## Maximum gap near the Fermi level and maximum atomic spin moment of point defects in crystals that contain oxygen

Listed below are 17 point defects in crystals that contain oxygen together with their maximum gap near the Fermi level and maximum atomic spin moment. All values were obtained from PBE+D3(BJ) calculations performed in VASP 6.6.1. The crystal structures were relaxed beforehand with r2SCAN.

| crystal | crystal structure | defect | max. gap near the Fermi level (eV) | max. spin moment of an atom (μB) |
|---|---|---|---|---|
| BPO4 | I-4 | P vacancy, cell of 47 atoms | 5.1 | 0.944 |
| Ga2O3 | C2/m | Ga vacancy (6-fold site), cell of 29 atoms | 2.2 | 0.549 |
| Mg2ZnO3 | P2/m | Au-doped, cell of 48 atoms | 0.8 | 0.452 |
| AlGaO3 | R32 | Al vacancy, cell of 39 atoms | 3.8 | 0.429 |
| Al3InO6 | R3 | Al vacancy (site 2 of 3), cell of 39 atoms | 3.2 | 0.423 |
| SnO2 | I4_1/amd | P-doped, cell of 30 atoms | 0.6 | 0.385 |
| GeSnO4 | Pc | Al-doped, cell of 24 atoms | 2.3 | 0.362 |
| Li2PNO2 | Cmc2_1 | 25% C | 4.2 | 0.362 |
| CsIO3 | R3m | P-doped, cell of 45 atoms | 1.5 | 0.357 |
| Li2GeO3 | Cmc2_1 | Al-doped, cell of 36 atoms | 3.6 | 0.338 |
| Mg4ZnCdO6 | Pm | Mg vacancy (site 2 of 4), cell of 23 atoms | 2.3 | 0.310 |
| MgZn3Cd2O6 | Cm | Cd vacancy (site 1 of 2), cell of 35 atoms | 0.7 | 0.296 |
| AlInO3 | P6_3/mmc | P-doped, cell of 30 atoms | 1.3 | 0.268 |
| Ge2SnO6 | C2/c | Bi-doped, cell of 36 atoms | 1.8 | 0.171 |
| NaNO2 | Imm2 | Na interstitial, cell of 33 atoms | 2.2 | 0.161 |
| Na3ClO | Pm-3m | Te-doped, cell of 40 atoms | 2.1 | 0.160 |
| MgSnO3 | R-3 | Li-doped, cell of 40 atoms | 2.9 | 0.110 |

Of the crystals listed, the P vacancy in BPO4 has the largest maximum atomic spin moment (0.944 μB) and Li-doped MgSnO3 the smallest (0.110 μB). No systematic connection between the maximum gap near the Fermi level and the maximum atomic spin moment is apparent in these data.